For 10 crystals that contain zirconium, we calculated the densities of states near the Fermi level with optB88-vdW, using SIESTA. The results are collected in the following table. All calculations start from structures relaxed beforehand with r2SCAN. No calculation is involved in the mean atomic mass. It is fixed by the formula.

| crystal | structure | DOS within 0.2 eV of the Fermi level (states/eV per atom) | mean atomic mass (u) |
|---|---|---|---|
| ZrHf5S2 | C2 | 0.66 | 131 |
| ZrHf5O2 | C2 | 0.34 | 127 |
| ZrHfC2 | Pmmn | 0.14 | 73 |
| ZrNbC | R3m | 0.70 | 65 |
| Zr3TaC4 | Pm-3m | 0.21 | 63 |
| Zr3HfC4 | Pm-3m | 0.13 | 63 |
| Zr3N2 | R-3c | 0.45 | 60 |
| Zr3NbC4 | Pm-3m | 0.23 | 52 |
| ZrTiC2 | Pmmn | 0.15 | 41 |
| ZrTi4N5 | Immm | 0.42 | 35 |

Knowing the mean atomic mass of a crystal here does not tell you much about its density of states near the Fermi level. The density of states near the Fermi level is highest for ZrNbC (0.70 states/eV per atom) and lowest for Zr3HfC4 (0.13 states/eV per atom). Splitting the table helps here: the 6 crystals that contain carbon have an average density of states near the Fermi level of 0.26 states/eV per atom, the other crystals one of 0.47 states/eV per atom.